Computed band gap, maximum atomic spin moment, maximum zone-centre phonon frequency without LO shift and density across crystals of three elements

The table lists band gap, maximum atomic spin moment, maximum zone-centre phonon frequency without LO shift and density for 8 crystals of three elements. All values were obtained from PBE calculations in the unnamed plane-wave code.

| crystal | structure | band gap (eV) | max. spin moment of an atom (μB) | max. phonon at Γ, no LO shift (cm⁻¹) | density (g/cm³) |
|---|---|---|---|---|---|
| MnCO3 | R-3c | 2.4 | 4.194 | 1366.5 | 3.6 |
| CaMnF4 | I4/mcm | 2.3 | 4.151 | 423.5 | 3.5 |
| Fe2CoSi | P4/mmm | 0.0 | 2.193 | 342.2 | 7.4 |
| Fe5Ni4Pt | Pmmm | 0.0 | 2.752 | 270.6 | 9.9 |
| Ti2MnOs | Heusler | 0.0 | 0.737 | 292.9 | 10.0 |
| Mn2HgPb | P4/mmm | 0.0 | 3.836 | 128.0 | 10.6 |
| Cr3InN4 | Pm-3m | 0.0 | 2.522 | 636.6 | 6.6 |
| CoRe2Si | F-43m | 0.0 | 1.461 | 251.8 | 14.2 |

In general, maximum zone-centre phonon frequency without LO shift falls as density rises in this set. This does not hold for MnCO3 and CaMnF4: MnCO3 has the higher density (3.6 g/cm³ against 3.5 g/cm³), but its maximum zone-centre phonon frequency without LO shift is higher (1366.5 cm⁻¹ against 423.5 cm⁻¹). Among all entries, MnCO3 has the highest maximum zone-centre phonon frequency without LO shift at 1366.5 cm⁻¹, while Mn2HgPb has the lowest at 128.0 cm⁻¹.